Listed here are 8 crystals that contain cadmium together with their elastic constant C33 and Debye temperature, which were obtained from PBEsol calculations in VASP.

```
crystal     structure  C33 (GPa)  elastic Debye temperature (K)
Mg3Zn2CdO6       P31m        166                          413.2
CdPbTe2          R-3m         69                          170.6
CdO         rock salt        207                          348.5
CdHgS2          P-4m2         72                          187.2
CdSnSb2         I-42d         59                          182.6
CdHgS2         P6_3mc         95                          186.9
Cd5Se4S           R3m         86                          188.3
In2CdSnAs4      I-42m         76                          231.6
```

In most cases, a higher elastic constant C33 goes together with a higher Debye temperature. Compared with In2CdSnAs4, CdHgS2 (P6_3mc) has a higher elastic constant C33 (95 GPa vs. 76 GPa) and still a lower Debye temperature (186.9 K vs. 231.6 K), contrary to the trend. Of all entries, CdPbTe2 has the lowest Debye temperature at 170.6 K, whereas Mg3Zn2CdO6 reaches 413.2 K, the highest Debye temperature listed.